Minimum direct gaps of crystals with the cubic perovskite structure

We calculated the minimum direct gaps of 11 crystals with the cubic perovskite structure with LDA in GPAW 26.7.0. The results are collected in the table below. All structures had first been relaxed with r2SCAN. The properties were then calculated with another method. The mean atomic mass follows from the chemical formula alone, so it is not a calculated result.

| crystal | minimum direct gap (eV) | mean atomic mass (u) |
|---|---|---|
| YAlO3 | 3.4 | 32.8 |
| SrTiO3 | 2.1 | 36.7 |
| BaLiF3 | 6.5 | 40.3 |
| SrSnO3 | 2.1 | 50.9 |
| CsCdF3 | 4.2 | 60.5 |
| SrHfO3 | 3.9 | 62.8 |
| PbZrO3 | 2.3 | 69.3 |
| NaGeI3 | 0.3 | 95.3 |
| RbGeI3 | 0.4 | 107.8 |
| CsPbBr3 | 1.5 | 116.0 |
| TlGeI3 | 0.3 | 131.5 |

The mean minimum direct gap is 0.3 eV for the 3 crystals that contain germanium and 3.2 eV for the crystals that do not. As a rule of thumb for this table, the larger the minimum direct gap, the lower the mean atomic mass. Not every pair of crystals follows it. SrHfO3 and SrTiO3 do not follow this tendency. SrHfO3 has the larger minimum direct gap (3.9 eV against 2.1 eV), but its mean atomic mass is higher (62.8 u against 36.7 u). BaLiF3 and YAlO3 break the tendency too. The minimum direct gap of BaLiF3 is larger, at 6.5 eV compared with 3.4 eV for YAlO3, but its mean atomic mass is higher, at 40.3 u compared with 32.8 u.